For 19 crystals that contain phosphorus, the formation energy, mean nearest-neighbour distance and density were calculated with PET-MAD-S 1.6, using UPET. The table collects the results. The mean atomic mass is not a calculated result. It follows directly from the formula.

\begin{tabular}{lrrrrr}
\hline
crystal & structure & formation energy (eV/atom) & mean nearest-neighbour distance (Å) & mean atomic mass (u) & density (g/cm³) \\
\hline
LiPN2 & I-42d & -0.99 & 1.75 & 16.5 & 2.95 \\
Na2SbPN4 & I-4 & -0.37 & 1.89 & 31.8 & 4.05 \\
Ca12AsP3N4 & Pm & -1.26 & 2.51 & 35.2 & 2.80 \\
Ca6AsPN2 & Pmn2\_1 & -1.27 & 2.51 & 37.4 & 2.95 \\
Al2AsP & P3m1 & -0.66 & 2.40 & 40.0 & 3.05 \\
AlGa5P2N4 & P3m1 & -0.50 & 2.01 & 41.1 & 4.94 \\
InPS4 & I-4 & -0.53 & 2.12 & 45.7 & 3.01 \\
CaZn2P2 & P-3m1 & -0.86 & 2.53 & 46.6 & 4.06 \\
Y2PCl2F & Pmmm & -2.35 & 2.57 & 49.8 & 3.26 \\
AlGa2InP4 & Cm & -0.51 & 2.38 & 50.6 & 3.90 \\
Ga5In3P8 & P3m1 & -0.42 & 2.40 & 58.8 & 4.39 \\
GaInP2 & R-3m & -0.05 & 2.62 & 61.6 & 5.48 \\
AlIn4P5 & Cm & -0.44 & 2.48 & 64.1 & 4.33 \\
In5PS4Cl2 & Amm2 & -0.57 & 2.57 & 67.0 & 3.93 \\
AlIn2As2P & I-4m2 & -0.45 & 2.52 & 72.9 & 4.73 \\
GaSb2AsP2 & P3m1 & 0.06 & 2.51 & 75.0 & 4.11 \\
TaNbP2 & Cm & -0.79 & 2.49 & 84.0 & 8.74 \\
Al2Ga2Bi2SbP & C2 & -0.16 & 2.53 & 95.5 & 5.66 \\
Au2PbP2 & Cmcm & -0.17 & 2.41 & 132.6 & 10.41 \\
\hline
\end{tabular}

Crystals with a higher formation energy mostly have a higher density as well. Compare Na2SbPN4 with TaNbP2: a higher formation energy for Na2SbPN4 (-0.37 eV/atom against -0.79 eV/atom) comes with a lower density (4.05 g/cm³ against 8.74 g/cm³). For the formation energy, the mean is -0.16 eV/atom over the 3 crystals that contain antimony and -0.74 eV/atom over all others. The highest formation energy belongs to GaSb2AsP2 (0.06 eV/atom), the lowest formation energy to Y2PCl2F (-2.35 eV/atom).

These results say nothing about whether each crystal can be made, and some of the crystals exist only on paper.